**Mean nearest-neighbour distance and surface energy of films with (0001) faces**

The mean nearest-neighbour distance and surface energy given here for 10 films with (0001) faces are calculated values, obtained with PBE in GPAW 26.7.0.

```
crystal       crystal structure    film  mean nearest-neighbour distance (Å)  surface energy (J/m²)
K2O(0001)                   P-3  13.6 Å                               2.6296                 -0.001
K3P(0001)              P6_3/mmc  15.2 Å                               3.3451                  0.210
ZnSnO3(0001)                R-3   9.5 Å                               1.9978                  0.347
Te(0001)                 P3_121   4.0 Å                               2.5902                  0.393
SnO2(0001)               P3_221   8.5 Å                               1.9682                  0.405
Li(0001)                    hcp  12.7 Å                               2.9911                  0.512
LiIn2(0001)           CdI2 type  14.4 Å                               3.0462                  0.557
Ge3N4(0001)              P6_3/m   7.8 Å                               1.8248                  1.938
Ir(0001)                    hcp  20.0 Å                               2.7129                  2.200
TaSi2(0001)              P6_222  11.0 Å                               2.5980                  2.357
```

The surface energy shows no clear dependence on the mean nearest-neighbour distance among these crystals.